# Calculated values: phonon-limited resistivity at 300 K, c-axis product of resistivity and mean free path and maximum zone-centre phonon frequency without LO shift of crystals of space group P4/mmm that contain platinum

Below, 12 crystals of space group P4/mmm that contain platinum with their phonon-limited resistivity at 300 K, c-axis product of resistivity and mean free path and maximum zone-centre phonon frequency without LO shift, each value calculated at the PBEsol level in the unnamed code.

| crystal | resistivity from phonons at 300 K (μΩ cm) | c-axis product of resistivity and mean free path (×10⁻¹⁶ Ω m²) | max. phonon at Γ, no LO shift (cm⁻¹) |
|---|---|---|---|
| TiAl2Pt | 23.5 | 18.2 | 326 |
| Al2PtMo | 23.3 | 17.7 | 364 |
| NbPtRh2 | 15.9 | 11.1 | 213 |
| MgPt2W | 13.3 | 11.6 | 282 |
| PtWMo2 | 12.8 | 5.3 | 234 |
| NbPtRu2 | 12.0 | 9.2 | 205 |
| MgNbPt2 | 9.2 | 12.4 | 298 |
| Al3PtRu2 | 9.1 | 20.4 | 357 |
| MgTaPt2 | 8.9 | 11.1 | 293 |
| PdPt | 7.9 | 4.2 | 216 |
| NiCu2Pt | 6.6 | 9.0 | 254 |
| Al2PtRu | 3.3 | 17.9 | 337 |

The largest c-axis product of resistivity and mean free path in the table belongs to Al3PtRu2 (20.4 ×10⁻¹⁶ Ω m²), the smallest to PdPt (4.2 ×10⁻¹⁶ Ω m²). As a rule, c-axis product of resistivity and mean free path and maximum zone-centre phonon frequency without LO shift go up together here: a larger c-axis product of resistivity and mean free path mostly comes with a higher maximum zone-centre phonon frequency without LO shift. NbPtRh2 goes against this: its c-axis product of resistivity and mean free path is larger than that of NiCu2Pt (11.1 ×10⁻¹⁶ Ω m² against 9.0 ×10⁻¹⁶ Ω m²), yet its maximum zone-centre phonon frequency without LO shift is lower (213 cm⁻¹ against 254 cm⁻¹). TiAl2Pt and Al2PtMo are another exception: TiAl2Pt has the larger c-axis product of resistivity and mean free path (18.2 ×10⁻¹⁶ Ω m² against 17.7 ×10⁻¹⁶ Ω m²), yet its maximum zone-centre phonon frequency without LO shift is lower (326 cm⁻¹ against 364 cm⁻¹). For the 4 entries that contain aluminium, the average c-axis product of resistivity and mean free path comes to 18.5 ×10⁻¹⁶ Ω m², and for the remainder to 9.2 ×10⁻¹⁶ Ω m².